The table lists the minimum direct gap, Poisson's ratio and effective electron mass of 7 crystals of space group Pmn2_1, calculated with PBE in the unnamed plane-wave code.

| crystal | minimum direct gap (eV) | Poisson's ratio | electron mass (mₑ) |
|---|---|---|---|
| GaAlSb2 | 0.5 | 0.243 | 0.031 |
| MgAg2SiS4 | 1.6 | 0.356 | 0.228 |
| LiAgCl2 | 2.4 | 0.388 | 0.440 |
| MgAu2SiS4 | 1.9 | 0.248 | 0.540 |
| LiAgH2 | 2.0 | 0.285 | 0.585 |
| OsAsP | 1.0 | 0.207 | 0.803 |
| FeTeS | 0.5 | 0.198 | 1.404 |

The Poisson's ratio ranges from 0.198 for FeTeS to 0.388 for LiAgCl2. When we move to crystals whose minimum direct gap is larger, the Poisson's ratio mostly becomes higher too.

MgAu2SiS4 runs against this tendency: its minimum direct gap is larger than that of MgAg2SiS4 (1.9 eV against 1.6 eV), yet its Poisson's ratio is lower (0.248 against 0.356). On average, the Poisson's ratio is 0.343 for the 3 crystals that contain silver and 0.224 for the rest.